The elastic constant C11, bulk modulus and formation energy in this table belong to 16 crystals that contain aluminium and result from calculations with PBE+D3 in CP2K 2026.2.

<table>
<tr><th>crystal</th><th>C11 (GPa)</th><th>bulk modulus (GPa)</th><th>formation energy (eV/atom)</th></tr>
<tr><td>Al2GePbI2 (P3m1)</td><td>49</td><td>26.55</td><td>-0.244</td></tr>
<tr><td>AlH3 (Fd-3m)</td><td>71</td><td>33.91</td><td>-0.022</td></tr>
<tr><td>Al2TeSe2 (R-3m)</td><td>116</td><td>38.40</td><td>-0.658</td></tr>
<tr><td>AlIn3SbAs3 (P3m1)</td><td>83</td><td>50.82</td><td>-0.209</td></tr>
<tr><td>Al3Sb2As (I-4m2)</td><td>108</td><td>57.19</td><td>-0.258</td></tr>
<tr><td>Al2SbAs (P-4m2)</td><td>113</td><td>59.38</td><td>-0.303</td></tr>
<tr><td>AlBSbN (P-6m2)</td><td>288</td><td>63.53</td><td>0.346</td></tr>
<tr><td>Al4SbAs3 (P-43m)</td><td>99</td><td>64.37</td><td>-0.394</td></tr>
<tr><td>AlAs (zinc blende)</td><td>107</td><td>69.93</td><td>-0.485</td></tr>
<tr><td>AlGa2As2P (I-4m2)</td><td>138</td><td>70.91</td><td>-0.437</td></tr>
<tr><td>AlBAsN (P-6m2)</td><td>376</td><td>71.10</td><td>-0.199</td></tr>
<tr><td>Al2AsP (R3m)</td><td>145</td><td>76.80</td><td>-0.575</td></tr>
<tr><td>AlBSbAs (R3m)</td><td>156</td><td>77.40</td><td>0.031</td></tr>
<tr><td>Al3AsP2 (P3m1)</td><td>149</td><td>79.00</td><td>-0.616</td></tr>
<tr><td>GaAlAs2 (P4/mmm)</td><td>114</td><td>79.73</td><td>-0.154</td></tr>
<tr><td>GaAlN2 (P4/mmm)</td><td>538</td><td>240.49</td><td>-0.715</td></tr>
</table>

You can see a tendency for the elastic constant C11 to be higher where the bulk modulus is higher. Compare GaAlAs2 and AlBSbN: the bulk modulus is 79.73 GPa for GaAlAs2 and 63.53 GPa for AlBSbN, while the elastic constant C11 is 114 GPa and 288 GPa. So GaAlAs2 has the higher bulk modulus but a lower elastic constant C11. AlGa2As2P (70.91 GPa) and AlBAsN (71.10 GPa) hardly differ in bulk modulus. Their elastic constant C11 values, 138 GPa and 376 GPa, differ clearly. The bulk modulus ranges from 26.55 GPa for Al2GePbI2 up to 240.49 GPa for GaAlN2.